### Surface energy and minimum direct gap of films that contain oxygen

For 13 films that contain oxygen, the surface energy and minimum direct gap were calculated with PBE using VASP, and the results are collected below.

<table>
<tr><th>crystal</th><th>crystal structure</th><th>film</th><th>surface energy (J/m²)</th><th>minimum direct gap (eV)</th></tr>
<tr><td>ZrHfO4(010)</td><td>Pmmn</td><td>5.4 Å</td><td>1.65</td><td>2.56</td></tr>
<tr><td>In2O3(10-11)</td><td>R-3c</td><td>9.2 Å</td><td>1.32</td><td>0.88</td></tr>
<tr><td>ScTaO4(001)</td><td>P2/c</td><td>5.1 Å</td><td>1.13</td><td>2.95</td></tr>
<tr><td>MgZnO2(100)</td><td>Pmn2_1</td><td>9.9 Å</td><td>1.11</td><td>2.11</td></tr>
<tr><td>HfO2(100)</td><td>P4_2/nmc</td><td>19.7 Å</td><td>1.09</td><td>3.80</td></tr>
<tr><td>ZrO2(001)</td><td>I4_1/amd</td><td>8.1 Å</td><td>1.09</td><td>3.35</td></tr>
<tr><td>InGaZnO4(11-20)</td><td>R3m</td><td>8.4 Å</td><td>0.97</td><td>1.41</td></tr>
<tr><td>ScAlO3(001)</td><td>C2/m</td><td>12.8 Å</td><td>0.91</td><td>4.02</td></tr>
<tr><td>ZnO(110)</td><td>zinc blende</td><td>6.5 Å</td><td>0.88</td><td>1.35</td></tr>
<tr><td>NaLaTi2O6(100)</td><td>I-42m</td><td>10.9 Å</td><td>0.80</td><td>2.46</td></tr>
<tr><td>Sr4As2O(100)</td><td>I4/mmm</td><td>4.9 Å</td><td>0.53</td><td>0.72</td></tr>
<tr><td>SrO(001)</td><td>rock salt</td><td>7.8 Å</td><td>0.51</td><td>2.32</td></tr>
<tr><td>CsClO4(001)</td><td>F-43m</td><td>12.1 Å</td><td>0.05</td><td>5.23</td></tr>
</table>

The highest surface energy belongs to ZrHfO4(010), and the lowest to CsClO4(001). The surface energy and the minimum direct gap vary largely independently of each other across the table.